Calculated with PET-OMAD-S in UPET, the entropy at 298 K and shear modulus of 17 crystals of space group P4/mmm are collected in the table below.

```
crystal	entropy at 298 K (J/(K·mol of atoms))	shear modulus (GPa)
ScTiN2	14.14	176
TiTa3C4	19.53	167
Hf3TiN4	20.92	156
MnFe	26.22	155
TaCo2Ru	29.60	133
NbAlRu2	26.49	116
ScAlIr2	28.70	102
AlCoCu2	27.00	79
TaNbNi2	34.07	65
PdPt	37.06	56
ZrAl	28.96	53
Ti2AlRu	27.89	50
Y2CuIr	40.85	40
Sc2BiSb	37.87	36
YPbS2	37.84	24
LaPbS2	41.34	19
SrCa	47.66	8
```

The highest entropy at 298 K in the table belongs to SrCa (47.66 J/(K·mol of atoms)), the lowest to ScTiN2 (14.14 J/(K·mol of atoms)). Crystals with a higher shear modulus mostly have a lower entropy at 298 K.

With a shear modulus of 133 GPa, TaCo2Ru exceeds AlCoCu2 (79 GPa) in this respect, yet the entropy at 298 K of TaCo2Ru, 29.60 J/(K·mol of atoms), is higher than that of AlCoCu2, 27.00 J/(K·mol of atoms). The 4 crystals that contain titanium have a mean entropy at 298 K of 20.62 J/(K·mol of atoms), the others one of 34.13 J/(K·mol of atoms).